Calculated minimum direct gap, density and formation energy of crystals that contain nitrogen

For 20 crystals that contain nitrogen, the minimum direct gap, density and formation energy are given in the following table. The values were obtained from calculations with PBEsol in VASP.

| crystal | structure | minimum direct gap (eV) | density (g/cm³) | formation energy (eV/atom) |
|---|---|---|---|---|
| SrMg2N2 | P-3m1 | 1.81 | 3.83 | -0.8152 |
| Ba2HN | R-3m | 1.25 | 5.23 | -0.6106 |
| Zr2SiN4 | Imma | 0.95 | 5.41 | -1.2461 |
| Y2Sc2InN5 | I4mm | 0.22 | 5.87 | -1.4944 |
| Al7BN8 | Cm | 4.05 | 3.29 | -1.3932 |
| Y3Sc2GaN6 | P3m1 | 0.84 | 5.68 | -1.5961 |
| Si2SnN4 | Imma | 1.68 | 5.54 | -0.5360 |
| YAlInN3 | Imm2 | 1.37 | 6.37 | -0.8746 |
| NaNbN2 | R-3m | 1.33 | 5.08 | -0.9262 |
| YSc2In2N5 | C2/m | 1.44 | 6.42 | -1.1211 |
| ScGaN2 | P2/m | 1.07 | 5.69 | -1.0998 |
| La8Se3N4O3 | Pm | 1.44 | 6.20 | -2.1424 |
| Al7InN8 | P3m1 | 1.42 | 3.91 | -1.2830 |
| GaInH6N2F6 | Cm | 4.81 | 3.48 | -1.5890 |
| YScAlN3 | Cmmm | 0.36 | 4.83 | -1.5407 |
| AlInB2N4 | R3m | 0.80 | 4.93 | -0.4864 |
| Sc2AlIn3N6 | Amm2 | 1.60 | 6.54 | -0.7317 |
| Y3Al5N8 | Cm | 2.44 | 4.13 | -1.3831 |
| Al4As2PN | Cm | 0.15 | 3.40 | -0.5021 |
| YScInN3 | Imm2 | 1.45 | 6.33 | -1.2315 |

From these values, no clear connection between density and minimum direct gap can be drawn. For Sc2AlIn3N6, the density is highest in the table, at 6.54 g/cm³. For Al7BN8, it is lowest, at 3.29 g/cm³.